## Calculated density and volume per atom: crystals of three elements

For 9 crystals of three elements, we calculated the density and volume per atom with rev-vdW-DF2, using CP2K 2026.2. The results are collected in the table. You do not need a calculation for the mean atomic mass: it is determined by the formula alone.

| crystal | density (g/cm³) | mean atomic mass (u) | volume per atom (Å³) |
|---|---|---|---|
| PdMoGe (P4/nmm) | 9.4 | 91.7 | 16.267 |
| CoPdO2 (R-3m) | 7.9 | 49.3 | 10.432 |
| ReMoS4 (Pmmn) | 6.5 | 68.4 | 17.600 |
| Rb2PtF6 (P-3m1) | 5.4 | 53.3 | 16.506 |
| Nb4Se3S5 (P3m1) | 5.2 | 64.1 | 20.470 |
| InAlSb2 (R3m) | 4.8 | 96.3 | 33.241 |
| Si5Ge2C5 (P3m1) | 3.5 | 28.8 | 13.803 |
| NaSrP (P-62m) | 3.1 | 47.2 | 25.219 |
| K4ZnP2 (R-3m) | 2.0 | 40.5 | 34.206 |

The density and the volume per atom tend to move in opposite directions in this table, although not every pair of crystals follows the pattern. ReMoS4 and Si5Ge2C5 go against this tendency. The density is 6.5 g/cm³ for ReMoS4 and 3.5 g/cm³ for Si5Ge2C5, so it is higher for ReMoS4, but the volume per atom of ReMoS4 is larger: 17.600 Å³ compared with 13.803 Å³. Density is the mean atomic mass divided by the volume per atom. For ReMoS4 the mean atomic mass is 68.4 u, compared with 28.8 u for Si5Ge2C5, and this heavier mass outweighs the larger volume per atom. That is why ReMoS4 is the denser of the two.